Results for crystals of space group P4mm: elastic constant C13, elastic constant C12 and minimum optical phonon frequency

This table contains calculated values of elastic constant C13, elastic constant C12 and minimum optical phonon frequency for 10 crystals of space group P4mm. The calculations used SevenNet-l3i5 and were carried out in SevenNet.

| crystal | C13 (GPa) | C12 (GPa) | min. optical phonon at Γ (cm⁻¹) |
|---|---|---|---|
| Fe3NiPtIr | 127 | 284 | 90 |
| RuWSi3Ge | 169 | 211 | 104 |
| Ni3PdPt2Si6 | 168 | 206 | 48 |
| Ti2Al5Co2Rh5 | 190 | 179 | 50 |
| AlGaFePd | 185 | 169 | 104 |
| Hf2V2SiGe | 94 | 166 | 86 |
| Zr2V2SiGe | 83 | 151 | 108 |
| ScTaFeRu | 103 | 124 | 104 |
| CoNiCu2 | 167 | 106 | 127 |
| Co2PdPt | 138 | 67 | 34 |

In this set of crystals, minimum optical phonon frequency shows no clear dependence on elastic constant C13. RuWSi3Ge and Ni3PdPt2Si6 have nearly the same elastic constant C13 (169 GPa and 168 GPa) but clearly different minimum optical phonon frequencies (104 cm⁻¹ and 48 cm⁻¹). The highest minimum optical phonon frequency in the table belongs to CoNiCu2 (127 cm⁻¹), the lowest to Co2PdPt (34 cm⁻¹).